### Table of net spin moment per atom and work function for films with (101) faces

The table lists the net spin moment per atom and work function of 10 films with (101) faces, calculated with r2SCAN in VASP. All structures had been relaxed with PBEsol prior to the calculations reported here.

```
crystal        crystal structure                    film  net moment per atom (μB)  work function (eV)
FeBi2(101)                I4/mcm                   4.4 Å                       1.0                3.87
CrSb2(101)                I4/mcm                   4.2 Å                       1.3                4.02
BaMn2Sb2(101)             I4/mmm                   4.2 Å                       1.6                4.07
LaCo2P2(101)              I4/mmm                   7.1 Å                       0.0                4.19
SrCo2P2(101)              I4/mmm                   7.1 Å                       0.0                4.22
FeSn2(101)                I4/mcm                   4.1 Å                       0.8                4.31
MnSn2(101)                I4/mcm                  10.3 Å                       1.0                4.33
NbMnIr2(101)                   –  9 Å, Mn at the surface                       0.9                4.47
LaMn2Si2(101)             I4/mmm                   3.7 Å                       1.5                4.69
MnAl(101)                 P4/mmm                  12.8 Å                       1.4                4.69
```

Of the entries, 5 contain manganese. Their net spin moment per atom averages 1.3 μB, against 0.6 μB for the others. The work function does not follow the net spin moment per atom in any evident manner here.